Crystals with the bcc structure: density and volume per atom

For 6 crystals with the bcc structure, the table gives the density and volume per atom as calculated with BLYP in the unnamed code.

| crystal | density (g/cm³) | volume per atom (Å³) |
|---|---|---|
| Cu | 8.27 | 12.76 |
| Ta | 15.97 | 18.82 |
| Hf | 12.94 | 22.90 |
| Eu | 5.70 | 44.29 |
| Sr | 2.62 | 55.56 |
| Ba | 3.43 | 66.44 |

In most cases, a crystal with a higher density has a smaller volume per atom. Compare Ta and Cu: the density of Ta is higher (15.97 g/cm³ against 8.27 g/cm³), but its volume per atom is larger (18.82 Å³ against 12.76 Å³).

Although the volume per atom of Ta is larger, its mean atomic mass of 180.95 u against 63.55 u for Cu more than makes up for it, so Ta is the denser of the two. Of all entries, Ta has the highest density (15.97 g/cm³) and Sr the lowest density (2.62 g/cm³).